Density and volume per atom across crystals of three elements

Below you'll find 9 crystals of three elements with their density and volume per atom. These are calculated values. The method was PBE, run in Quantum ESPRESSO. Mean atomic mass needs no calculation here. The formula alone gives it.

| crystal | structure | density (g/cm³) | mean atomic mass (u) | volume per atom (Å³) |
|---|---|---|---|---|
| WMo7N8 | P-6m2 | 9.941 | 60.47 | 10.101 |
| Si3Pb3N8 | R-3m | 8.151 | 58.42 | 11.902 |
| VFe2Si | Heusler | 7.142 | 47.68 | 11.086 |
| TiVCu2 | Pmm2 | 6.956 | 56.48 | 13.482 |
| In3NO3 | R-3m | 6.824 | 58.07 | 14.129 |
| GaAgSe2 | I-42d | 5.408 | 83.88 | 25.755 |
| Sr3PbF8 | Cmmm | 5.053 | 51.84 | 17.035 |
| SrGeO3 | P6_3mc | 5.005 | 41.65 | 13.818 |
| CaCuSe2 | P4/mmm | 4.643 | 65.39 | 23.385 |

- The density of WMo7N8 is the highest here, 9.941 g/cm³. The density of CaCuSe2 is the lowest, 4.643 g/cm³.
- Crystals with a higher density mostly have a smaller volume per atom. It is a tendency, not a strict rule.
- GaAgSe2 is one case that doesn't fit. Its density of 5.408 g/cm³ is higher than the 5.005 g/cm³ of SrGeO3. Its volume per atom of 25.755 Å³ is larger than the 13.818 Å³ of SrGeO3.
- GaAgSe2 has the larger volume per atom. It still comes out denser than SrGeO3. That is because its atoms are heavier on average: 83.88 u for GaAgSe2, 41.65 u for SrGeO3. With density being mean atomic mass over volume per atom, the mass difference carries it.
- 3 crystals in the table contain nitrogen. Their mean density is 8.305 g/cm³, against 5.701 g/cm³ for the others.